**Ruthenium-doped crystals: substitution energy, distance to the site's neighbours, change in volume per atom and maximum atomic spin moment**

Here are substitution energy, distance to the site's neighbours, change in volume per atom and maximum atomic spin moment of 8 ruthenium-doped crystals. Every number comes from a PBEsol calculation in VASP 6.6.1.

```
crystal  crystal structure                      defect  substitution energy (eV)  mean distance to neighbours (Å)  change in volume (%)  max. spin moment of an atom (μB)
Fe7Co                Im-3m  Ru-doped, cell of 32 atoms                      0.60                            2.465                   0.9                             2.336
FeCo2Si            Heusler  Ru-doped, cell of 32 atoms                      1.18                            2.496                   1.0                             2.733
GaCuSe2              I-42d  Ru-doped, cell of 32 atoms                      2.50                            2.373                  -0.6                             0.550
VO2               P4_2/mnm  Ru-doped, cell of 24 atoms                      3.74                            1.984                   0.7                             0.847
AlCo                  R-3m  Ru-doped, cell of 32 atoms                     -0.08                            2.608                   0.9                             0.637
Co                     fcc  Ru-doped, cell of 27 atoms                      0.85                            2.487                   1.2                             1.685
Co5Pd                  R32  Ru-doped, cell of 24 atoms                      0.67                            2.543                   1.4                             1.766
TaNbO5              Pmc2_1  Ru-doped, cell of 28 atoms                      8.18                            1.875                  -3.0                             0.572
```

The largest change in volume per atom in the table belongs to Ru-doped Co5Pd (1.4 %), the smallest to Ru-doped TaNbO5 (-3.0 %). As a rule, distance to the site's neighbours and change in volume per atom go up together here: a larger distance to the site's neighbours mostly comes with a larger change in volume per atom. Ru-doped AlCo and Ru-doped Co do not fit the tendency. The distance to the site's neighbours of Ru-doped AlCo is larger (2.608 Å against 2.487 Å), while its change in volume per atom is smaller (0.9 % against 1.2 %). For the 5 entries that contain cobalt, the average change in volume per atom comes to 1.1 %, and for the remainder to -1.0 %.